# Crystals that contain sulfur compared by band gaps

We calculated the band gaps for 10 crystals that contain sulfur, using r2SCAN in VASP, and collected the results in the table that follows. All crystal structures had been relaxed with r2SCAN+D3(BJ) before these calculations were run. The mean atomic mass column is different from the others, since it comes straight from the formula rather than from any calculation.

| crystal | mean atomic mass (u) | band gap (eV) |
|---|---|---|
| ZrS2 (CdI2 type) | 51.8 | 1.2 |
| ZrHfSe2S2 (Cm) | 82.0 | 0.9 |
| Hf2TiS6 (P-3m1) | 66.4 | 0.7 |
| TiSn2S6 (C2/m) | 53.1 | 0.6 |
| ZrHfSe3S (C2/m) | 89.8 | 0.6 |
| ZrTiSe2S2 (P3m1) | 60.2 | 0.3 |
| NbW3Se3S5 (Pm) | 86.8 | 0.0 |
| K4Ga4Se7S (P3m1) | 63.8 | 0.0 |
| NbSnS4 (P3m1) | 56.6 | 0.0 |
| Ti2WS6 (P-6m2) | 52.4 | 0.0 |

The mean atomic mass of ZrS2 is 51.8 u and that of Ti2WS6 is 52.4 u, about the same. Their band gaps, though, come out quite different: 1.2 eV and 0.0 eV. Knowing the mean atomic mass of a crystal here doesn't tell you much about its band gap, since the two aren't related in any obvious way. If you split the table, the 4 crystals that contain zirconium come to a mean band gap of 0.8 eV, and the rest to 0.2 eV. Calculations like these can't show whether every one of these crystals can be made, and some are known only on paper.